The values of effective electron mass and volume per atom in this table are calculated, not measured. They come from r2SCAN runs in VASP for 9 crystals that contain aluminium.

```
crystal        structure  electron mass (mₑ)  volume per atom (Å³)
CsAlSiO4            P6_3               0.439                16.238
Hf2Al3C2N3          Imm2               0.370                10.269
AlGa6As5P2           R3m               0.096                22.029
ZrAl2PbO6          I-42m               0.966                10.347
Al3Sb2As            P3m1               0.135                27.265
LuAl2InO6             R3               0.387                10.144
Al3Ga2P5             R3m               0.348                20.390
TaVAl2O8              P2               3.231                 9.623
Al2In6Sb2As5P       Imm2               0.036                28.280
```

In this table, the effective electron mass tends to be smaller where the volume per atom is larger. Compare CsAlSiO4 with Hf2Al3C2N3. The volume per atom of CsAlSiO4 is larger, at 16.238 Å³ versus 10.269 Å³. Its effective electron mass, at 0.439 mₑ versus 0.370 mₑ, is larger all the same. Likewise, ZrAl2PbO6 has a larger volume per atom than LuAl2InO6, at 10.347 Å³ compared with 10.144 Å³. Its effective electron mass of 0.966 mₑ is nevertheless larger than the 0.387 mₑ of LuAl2InO6. Split the table into the 3 crystals that contain arsenic and the rest. The mean volume per atom is 25.858 Å³ for the first group and 12.835 Å³ for the second.

The calculations say nothing about whether these crystals can be made. Some have only been computed.